### Results for films with (0001) faces: ionisation energy and band gap

The table below lists the ionisation energy and band gap of 7 films with (0001) faces. All values were calculated with PBE+D3(BJ) in VASP. The structures used here come from an earlier relaxation with PBE.

| crystal | crystal structure | film | ionisation energy (eV) | band gap (eV) |
|---|---|---|---|---|
| InCu3O2(0001) | R-3m | 9.8 Å | 4.522 | 0.181 |
| Ge3N4(0001) | P6_3/m | 4.7 Å | 6.096 | 0.409 |
| Na3P(0001) | P6_3/mmc | 4.4 Å | 2.602 | 0.449 |
| Ga2O3(0001) | R-3c | 9.1 Å | 6.851 | 2.618 |
| Al2O3(0001) | R-3c | 4.4 Å | 5.563 | 3.304 |
| GeO2(0001) | P3_221 | 9.6 Å | 8.268 | 3.449 |
| SiO2(0001) | P3_221 | 9.2 Å | 8.389 | 3.506 |

The ionisation energy broadly follows the band gap. The tendency does not hold for Na3P(0001) and InCu3O2(0001). Although the band gap is larger for Na3P(0001), at 0.449 eV compared with 0.181 eV, its ionisation energy of 2.602 eV is lower than the 4.522 eV of InCu3O2(0001). Among these crystals, SiO2(0001) reaches the largest band gap. The crystal with the smallest band gap is InCu3O2(0001).